Density of states near the Fermi level and Fermi velocity of crystals that contain nickel

The 11 crystals that contain nickel in this table are compared by density of states near the Fermi level and Fermi velocity. The calculations used PBE and were run in FLEUR MaX-R8.1. The structures were not relaxed with the method used here but were obtained earlier with PBEsol. Unlike the calculated properties, the mean atomic mass requires nothing beyond the formula.

| crystal | structure | DOS within 0.2 eV of the Fermi level (states/eV per atom) | mean atomic mass (u) | mean Fermi velocity (×10⁵ m/s) |
|---|---|---|---|---|
| NiW | R-3m | 1.1 | 121 | 4.27 |
| Ni3Sb | Cu3Au type | 0.9 | 74 | 2.65 |
| TlNiSb2 | P-4m2 | 0.4 | 127 | 4.60 |
| ZnNiAg2 | P4/mmm | 0.3 | 85 | 6.45 |
| TiNi2Au | Heusler | 1.0 | 91 | 3.14 |
| NiIr2Ru | P3m1 | 1.2 | 136 | 3.60 |
| FeNi2Si | Heusler | 0.8 | 50 | 3.61 |
| CrNi3 | I4/mmm | 0.9 | 57 | 2.52 |
| NiP | Cmcm | 0.4 | 45 | 6.44 |
| NiIrSi2 | P4mm | 0.4 | 77 | 4.37 |
| Fe2NiPt | Pmmm | 0.6 | 91 | 4.25 |

ZnNiAg2 has the highest Fermi velocity in the table (6.45 ×10⁵ m/s). The lowest Fermi velocity is found for CrNi3 (2.52 ×10⁵ m/s). As a rule, a higher Fermi velocity goes with a lower density of states near the Fermi level, though not in every case. Compare NiIr2Ru (Fermi velocity 3.60 ×10⁵ m/s, density of states near the Fermi level 1.2 states/eV per atom) with CrNi3 (Fermi velocity 2.52 ×10⁵ m/s, density of states near the Fermi level 0.9 states/eV per atom). The Fermi velocity is higher for NiIr2Ru, but the density of states near the Fermi level is higher, contrary to the tendency. Likewise, NiW has a higher Fermi velocity than Ni3Sb (4.27 ×10⁵ m/s versus 2.65 ×10⁵ m/s), while the density of states near the Fermi level of NiW is higher (1.1 states/eV per atom versus 0.9 states/eV per atom). Although the Fermi velocity of NiW (4.27 ×10⁵ m/s) is close to that of Fe2NiPt (4.25 ×10⁵ m/s), the density of states near the Fermi level of NiW is 1.1 states/eV per atom, clearly different from the 0.6 states/eV per atom of Fe2NiPt.